All bulk modulus, mean nearest-neighbour distance, minimum direct gap and minimum optical phonon frequency values for the 10 crystals of space group R-3m below were calculated in CP2K at the PBE level.

\begin{tabular}{lrrrr}
\hline
crystal & bulk modulus (GPa) & mean nearest-neighbour distance (Å) & minimum direct gap (eV) & min. optical phonon at Γ (cm⁻¹) \\
\hline
ZrCdN2 & 167.8 & 2.3115 & 2.121 & 64 \\
LiAg3O2 & 63.4 & 1.9538 & 0.816 & 58 \\
NaScF4 & 60.6 & 2.1491 & 6.116 & 120 \\
BaSrF4 & 57.2 & 2.5878 & 6.488 & 78 \\
LiScS2 & 55.2 & 2.6054 & 2.431 & 181 \\
Pb7Se3S4 & 50.5 & 3.0365 & 0.456 & 23 \\
KAsS2 & 44.8 & 2.7691 & 1.732 & 26 \\
LiSbS2 & 44.4 & 2.7370 & 1.017 & 37 \\
Li6BiSb & 30.4 & 2.8596 & 1.160 & 56 \\
Li5BrCl4 & 30.4 & 2.6109 & 4.958 & 54 \\
\hline
\end{tabular}

In general, a larger mean nearest-neighbour distance goes along with a lower bulk modulus in this set. The tendency does not hold for every pair. Pb7Se3S4 has the larger mean nearest-neighbour distance (3.0365 Å against 2.6109 Å for Li5BrCl4), yet its bulk modulus of 50.5 GPa is higher than that of Li5BrCl4, at 30.4 GPa.